### Mean nearest-neighbour distance and density across crystals that contain carbon

Here we have 9 crystals that contain carbon, and the table gives their mean nearest-neighbour distance and density as we calculate them with LDA in VASP. Unlike the other columns, the mean atomic mass follows from the formula rather than from the calculations. These calculations do not tell us whether all of these crystals can be made, and some of them exist only on paper.

```
crystal,structure,mean nearest-neighbour distance (Å),mean atomic mass (u),density (g/cm³)
MoSi3C4,P3m1,1.89,28.53,4.4
Ti8CN3,C222,2.03,36.41,4.9
V2AlC,P6_3/mmc,2.17,35.22,5.1
SnC,P6_3mc,2.17,65.36,6.9
NbC,WC type,2.25,52.46,7.8
Nb8C5N,Cmmm,2.14,58.38,8.0
NbAlWC,P-6m2,2.29,78.93,9.7
TaNbMo2C2,P3m1,2.12,81.63,10.6
TiTa2NbC4,Cmmm,2.18,68.84,10.8
```

Density and mean atomic mass tend to move together here: a higher density usually comes with a higher mean atomic mass. One exception shows up with V2AlC and Ti8CN3: V2AlC has the higher density (5.1 g/cm³ against 4.9 g/cm³), and still its mean atomic mass is lower, 35.22 u against 36.41 u. Ti8CN3 has the heavier atoms, yet it is the less dense of the two. The reason is that its atoms take up more room, 12.3 Å³ per atom against 11.5 Å³ for V2AlC. Density is mean atomic mass over volume per atom, so the extra volume outweighs the extra mass. TiTa2NbC4 has the highest density in the table, 10.8 g/cm³, and MoSi3C4 has the lowest, 4.4 g/cm³. Group the 5 crystals that contain niobium together, and their mean density comes to 9.4 g/cm³. The rest come to 5.3 g/cm³.